Oxygen vacancies: calculated defect formation energy, outward shift of the neighbours and maximum shift of a host atom

This table collects calculated defect formation energy, outward shift of the neighbours and maximum shift of a host atom for 10 oxygen vacancies, obtained with SevenNet-l3i5 in SevenNet.

| crystal | crystal structure | defect | defect formation energy (eV) | mean outward shift of neighbours (Å) | max. shift of a host atom (Å) |
|---|---|---|---|---|---|
| MgO | wurtzite | O vacancy, cell of 47 atoms | 6.2 | 0.00 | 0.06 |
| Ba2LaNbO6 | I4/m | O vacancy (6-fold site), cell of 39 atoms | 5.2 | 0.07 | 0.21 |
| MgZn5O6 | C222 | O vacancy (next to 4 Zn), cell of 23 atoms | 4.1 | −0.20 | 0.23 |
| TaNbO5 | Pm | O vacancy (site 3 of 5), cell of 27 atoms | 5.1 | 0.14 | 0.24 |
| NbSbO5 | Cc | O vacancy (next to 1 Nb and 2 Sb), cell of 27 atoms | 2.8 | 0.12 | 0.39 |
| SiO2 | Ima2 | O vacancy (site 1 of 3), cell of 35 atoms | 5.3 | −0.31 | 0.55 |
| HfTiGe2O8 | Immm | O vacancy (next to 1 Ge, 1 Hf and 1 Ti), cell of 35 atoms | 4.8 | −0.09 | 0.62 |
| TiGeO4 | Cmmm | O vacancy (next to 1 Ge and 2 Ti), cell of 23 atoms | 4.3 | −0.10 | 0.65 |
| GeSnO4 | I4_1md | O vacancy (next to 1 Ge and 2 Sn), cell of 35 atoms | 3.9 | −0.15 | 0.67 |
| Lu4NbAlO10 | Cc | O vacancy (site 5 of 10), cell of 31 atoms | 6.0 | 0.20 | 1.08 |

The defect formation energy ranges from 2.8 eV for the O vacancy in NbSbO5 to 6.2 eV for the O vacancy in MgO. The table shows no clear relation between the defect formation energy and the outward shift of the neighbours. With a defect formation energy of 5.2 eV, the O vacancy in Ba2LaNbO6 is close to the O vacancy in SiO2 at 5.3 eV. The outward shift of the neighbours of the O vacancy in Ba2LaNbO6, 0.07 Å, differs clearly from the −0.31 Å of the O vacancy in SiO2.

The defects are neutral. For their energies, atoms are taken from or given to the pure elements.